Calculated distance to the site's neighbours and substitution energy of fluorine-doped crystals

The table holds calculated distance to the site's neighbours and substitution energy for 9 fluorine-doped crystals. The method was SevenNet-0, and the program was SevenNet.

```
crystal	crystal structure	defect	mean distance to neighbours (Å)	substitution energy (eV)
SiO2	I-42d	F-doped, cell of 24 atoms	1.83	2.5
Si2N2O	Cmc2_1	F-doped, cell of 30 atoms	1.84	1.7
Mg3SeO2	P-3m1	F-doped, cell of 24 atoms	2.40	0.9
Mg4Zn3O7	C2/m	F-doped, cell of 42 atoms	2.28	0.9
Zr3HfO8	I-42m	F-doped, cell of 24 atoms	2.26	0.2
TaNbO5	Pmc2_1	F-doped, cell of 28 atoms	2.30	-0.4
NbSi2BiO8	I-4m2	F-doped, cell of 36 atoms	1.66	-0.7
Cd2SnO4	Imma	F-doped, cell of 28 atoms	2.38	-1.0
Be3CuO4	Amm2	F-doped, cell of 32 atoms	2.08	-1.4
```

- Of all the crystals, F-doped SiO2 has the highest substitution energy. It is 2.5 eV. At the other end stands F-doped Be3CuO4, with -1.4 eV.
- The substitution energy and the distance to the site's neighbours show no clear relation in this table.
- The mean substitution energy is 1.2 eV for the 3 crystals that contain silicon. For the others it is -0.1 eV.

We treat neutral defects only. Atoms are exchanged with the pure elements, and the energies are given on that basis.